# Formation energy and volume per atom for a set of crystals of two elements

The entries in the table are the formation energy and volume per atom of 9 crystals of two elements, computed with PET-MAD-S 1.6 in UPET. The column with the mean atomic mass is taken from the formula of each crystal rather than computed.

| crystal | structure | formation energy (eV/atom) | volume per atom (Å³) | mean atomic mass (u) |
|---|---|---|---|---|
| W3Mo5 | P2/m | -0.0048 | 15.89 | 128.9 |
| CuRu | WC type | 0.2893 | 12.80 | 82.3 |
| Ti3Ga | P6_3/mmc | -0.3747 | 16.25 | 53.3 |
| Nb3Pb | Pm-3n | 0.0160 | 19.26 | 121.5 |
| K2Au3 | Immm | -0.3697 | 27.27 | 133.8 |
| VN | P4/nmm | -1.2016 | 8.62 | 32.5 |
| TiNb | I4_1/amd | 0.0643 | 17.73 | 70.4 |
| Zr2Cu | I4/mmm | -0.1342 | 19.32 | 82.0 |
| Ti3C2 | P-3m1 | -0.9064 | 12.18 | 33.5 |

Crystals with a higher mean atomic mass tend to have a larger volume per atom as well, although the trend is not without exceptions. W3Mo5 and Zr2Cu go against this trend. W3Mo5 has the higher mean atomic mass of the two (128.9 u against 82.0 u), yet its volume per atom, 15.89 Å³, is smaller than that of Zr2Cu, 19.32 Å³.